## Results for crystals of space group Pmm2 that contain sulfur: lattice parameter a and formation energy

Using the unnamed code, the lattice parameter a and formation energy of 14 crystals of space group Pmm2 that contain sulfur were calculated with PBE+D3(BJ). The results are tabulated below.

```
crystal	a (Å)	formation energy (eV/atom)
ReW2MoS8	3.1382	-0.84
Ti3ReS8	3.2269	-1.14
WMo3S8	3.1509	-1.00
V3ReS8	3.1103	-0.97
Nb3VS8	3.2735	-1.12
Nb2WMoS8	3.2330	-1.07
NbMo3S8	3.1900	-1.05
ReMo3S8	3.1349	-0.87
ReW3S8	3.1441	-0.82
NbVW2S8	3.1895	-1.01
Cu6Te5S	3.2669	-0.02
TiReW2S8	3.1908	-0.90
VSn3S8	3.5064	-0.38
NbW2MoS8	3.1926	-1.02
```

The formation energy and the lattice parameter a do not appear to be related in any clear way here. VSn3S8 shows the largest lattice parameter a of the table and V3ReS8 the smallest.